# Maximum atomic spin moment and gap between filled and empty levels in a set of point defects in crystals that contain nitrogen

For 8 point defects in crystals that contain nitrogen, the maximum atomic spin moment and gap between filled and empty levels given below were calculated with mBJ using VASP 6.6.1. All structures were taken after a relaxation with PBE.

| crystal | crystal structure | defect | max. spin moment of an atom (μB) | gap between filled and empty levels (eV) |
|---|---|---|---|---|
| Al3Ga2InN6 | Cm | Ga vacancy (site 1 of 2), cell of 35 atoms | 0.53 | 0.6 |
| AlGaIn2N4 | I-4 | Cd-doped, cell of 32 atoms | 0.20 | 0.0 |
| Ge2SiN4 | Cc | N interstitial, cell of 29 atoms | 0.43 | 1.7 |
| Li16Nb2N8O | R-3 | C-doped, cell of 27 atoms | 0.41 | 0.0 |
| Al2PN | P3m1 | Al vacancy (4-fold site), cell of 35 atoms | 0.12 | 0.0 |
| Al2GaN3 | Cm | Ga vacancy (site 2 of 2), cell of 35 atoms | 0.52 | 0.7 |
| Si2GeN4 | I-42d | C-doped, cell of 28 atoms | 0.42 | 2.6 |
| Al4P3N | P-43m | Ge-doped, cell of 32 atoms | 0.30 | 0.4 |

Among these crystals, the Al vacancy in Al2PN has the smallest maximum atomic spin moment, 0.12 μB, while that of the Ga vacancy in Al3Ga2InN6 is largest, 0.53 μB. The gap between filled and empty levels and the maximum atomic spin moment tend to rise together: a larger gap between filled and empty levels usually means a larger maximum atomic spin moment. For C-doped Si2GeN4 and the Ga vacancy in Al3Ga2InN6, the gap between filled and empty levels is 2.6 eV and 0.6 eV, and the maximum atomic spin moment is 0.42 μB and 0.53 μB. Here the crystal with the larger gap between filled and empty levels has the smaller maximum atomic spin moment, against the tendency.